We begin with a table of 10 crystals that contain germanium and their density of states near the Fermi level and maximum atomic spin moment. The values come from calculations with LDA, carried out in CP2K 2026.2. These calculations start from structures that had been relaxed with PBEsol, not with the method used for the values themselves.

| crystal | DOS within 0.2 eV of the Fermi level (states/eV per atom) | max. spin moment of an atom (μB) |
|---|---|---|
| V6NiGe (Pm-3) | 1.78 | 0.00 |
| CrAl2FeGe2 (P-4m2) | 1.44 | 0.00 |
| Co4GeSn (P-6m2) | 1.32 | 0.00 |
| Ti3Co3SiGe2 (P-62m) | 0.87 | 0.00 |
| MnFeGe (P6_3/mmc) | 0.81 | 2.59 |
| MnCoGe (P6_3/mmc) | 0.73 | 2.85 |
| Cu2SiGeO6 (R3) | 0.60 | 0.62 |
| VGe3 (Pm-3n) | 0.56 | 1.70 |
| MgCuGeSnO6 (R3) | 0.41 | 0.61 |
| MgMnGe2N4 (Cm) | 0.15 | 4.51 |

If we compare the density of states near the Fermi level with the maximum atomic spin moment, we see a general tendency for a higher density of states near the Fermi level to come with a smaller maximum atomic spin moment. We should not read too much into this tendency. For MnFeGe the density of states near the Fermi level is 0.81 states/eV per atom and for MgCuGeSnO6 it is 0.41 states/eV per atom, so MnFeGe has the higher density of states near the Fermi level. Its maximum atomic spin moment, however, is larger, at 2.59 μB against 0.61 μB. Among the crystals in the table, V6NiGe has the highest density of states near the Fermi level (1.78 states/eV per atom), and MgMnGe2N4 has the lowest density of states near the Fermi level (0.15 states/eV per atom). The mean density of states near the Fermi level is 0.56 states/eV per atom for the 3 crystals that contain manganese, and 1.00 states/eV per atom for those that do not.